The following table contains calculated values of Grüneisen parameter, elastic constant C13 and lattice parameter a for 14 crystals of the CsCl type. The calculations were carried out in VASP with PBEsol.

\begin{tabular}{lrrr}
\hline
crystal & Grüneisen parameter at 300 K & C13 (GPa) & a (Å) \\
\hline
GaRu & 2.383 & 146 & 2.99 \\
ScAu & 2.280 & 80 & 3.36 \\
RbCl & 2.220 & 15 & 3.89 \\
AlRh & 1.948 & 133 & 2.97 \\
YTl & 1.930 & 36 & 3.73 \\
LiAg & 1.925 & 25 & 3.11 \\
TiOs & 1.720 & 185 & 3.06 \\
ScRh & 1.690 & 113 & 3.19 \\
ZrOs & 1.678 & 164 & 3.25 \\
ScNi & 1.649 & 85 & 3.12 \\
CaTl & 1.562 & 15 & 3.82 \\
LaHg & 1.478 & 40 & 3.84 \\
MgSc & 1.256 & 15 & 3.56 \\
LuMg & 1.246 & 15 & 3.68 \\
\hline
\end{tabular}

It can be seen that elastic constant C13 and lattice parameter a mostly run in opposite directions: the crystals with a higher elastic constant C13 usually have a smaller lattice parameter a. Not all crystals follow the trend, as LaHg and MgSc show. The elastic constant C13 is higher for LaHg (40 GPa versus 15 GPa), but the lattice parameter a of LaHg, 3.84 Å, is larger than that of MgSc, 3.56 Å.